## Crystals of two elements: Fermi velocity and minimum optical phonon frequency

In this exercise we look at 10 crystals of two elements. Their Fermi velocity and minimum optical phonon frequency were calculated with PBE, using SIESTA 5.4.2, and are listed in the table.

```
crystal	structure	mean Fermi velocity (×10⁵ m/s)	min. optical phonon at Γ (cm⁻¹)
SrN2	I4/mmm	4.86	223.91
Li3Pb	Fm-3m	8.40	207.84
VIr	P4/mmm	4.29	169.34
NiAs2	fluorite	5.47	155.28
IrSn2	fluorite	7.21	139.28
PtSn2	fluorite	9.07	121.19
NiAs	NiAs type	5.46	109.25
AuHg	NiAs type	12.01	69.10
Al2Ga	CdI2 type	13.68	57.75
Nb3Zn	Pmm2	2.94	-114.35
```

Comparing the Fermi velocity with the minimum optical phonon frequency does not reveal any clear pattern here.

In the table above, a negative phonon frequency stands for an imaginary one, and an imaginary frequency means that the structure is not stable in this form.